This log entry collects the band gaps of 11 crystals that contain phosphorus, calculated at the HSE06 level in VASP. Structures were relaxed beforehand with LDA. For reference, the mean atomic mass is read off the formula rather than calculated. Some of these crystals exist only on paper, and the calculations here do not show which of them can be made.

| crystal | structure | mean atomic mass (u) | band gap (eV) |
|---|---|---|---|
| Mn2P2O7 | C2/m | 25.80 | 4.55 |
| ScAl2GaP4 | Pm | 36.57 | 2.34 |
| Al2AsP | P-4m2 | 39.96 | 1.88 |
| AlInP2 | R3m | 50.94 | 2.04 |
| Al3In3SbP5 | Cm | 58.50 | 2.06 |
| Ga4SbP3 | Amm2 | 61.70 | 1.02 |
| Pd2AsP3 | P1 | 63.45 | 1.06 |
| Ga3SbP2 | P3m1 | 65.48 | 0.62 |
| GaIn2AsP2 | P3m1 | 72.71 | 1.41 |
| Ga3SbAsP | Imm2 | 72.80 | 1.26 |
| In3As2P | I-4m2 | 87.55 | 0.90 |

At the top of the range sits Mn2P2O7, with a band gap of 4.55 eV. Ga3SbP2 is at the bottom with 0.62 eV. On the whole, band gap and mean atomic mass move in opposite directions. Where the band gap is larger, the mean atomic mass is mostly lower. An exception is GaIn2AsP2 against Ga4SbP3. Its band gap is larger (1.41 eV against 1.02 eV), yet its mean atomic mass is higher (72.71 u against 61.70 u).